I calculated the gap between filled and empty levels and maximum atomic spin moment of 13 point defects in crystals that contain germanium with PBE, using GPAW, and the values are collected in the table below.

```
crystal    crystal structure                                                                       defect  gap between filled and empty levels (eV)  max. spin moment of an atom (μB)
Ge2SnN4                   Cc                                                   Al-doped, cell of 28 atoms                                     0.000                             0.052
GeSe2                  I-42d                                                    P-doped, cell of 24 atoms                                     0.432                             0.274
Al4GeO8                 C2/m                                                                     12.5% Zn                                     0.066                             0.140
GeI2                       –                                           I vacancy, sheet, cell of 35 atoms                                     0.335                             0.052
Mg2GeO4                P-3m1                                                    P-doped, cell of 28 atoms                                     0.405                             0.255
Ge4Te3Se                   –                                                              8.33% Sb, sheet                                     0.000                             0.077
Li6MoGeO8                 P2                                                                      12.5% F                                     0.612                             0.732
Si4Ge3Sn                  Pm  Si interstitial, +0.75% biaxial strain in the (100) plane, cell of 33 atoms                                     0.000                             0.003
Ti3GeO8                 P2/m                                    O vacancy (site 4 of 4), cell of 47 atoms                                     0.054                             0.228
Ge3Sn3N8                 P-6                                             H interstitial, cell of 29 atoms                                     0.454                             0.244
GeSnSe4                  I-4                                                   In-doped, cell of 30 atoms                                     0.000                             0.053
CrGeTe3                    –                                                                 25% V, sheet                                     0.040                             2.861
Ge2AsP                     –                                                              11.1% Si, sheet                                     0.396                             0.192
```

I see a general trend: a larger maximum atomic spin moment usually comes with a larger gap between filled and empty levels. I'd point out CrGeTe3 with 25% V and the H interstitial in Ge3Sn3N8 as a counterexample. CrGeTe3 with 25% V has a maximum atomic spin moment of 2.861 μB and the H interstitial in Ge3Sn3N8 one of 0.244 μB, while their gaps between filled and empty levels are 0.040 eV and 0.454 eV, so the gap between filled and empty levels of CrGeTe3 with 25% V is smaller.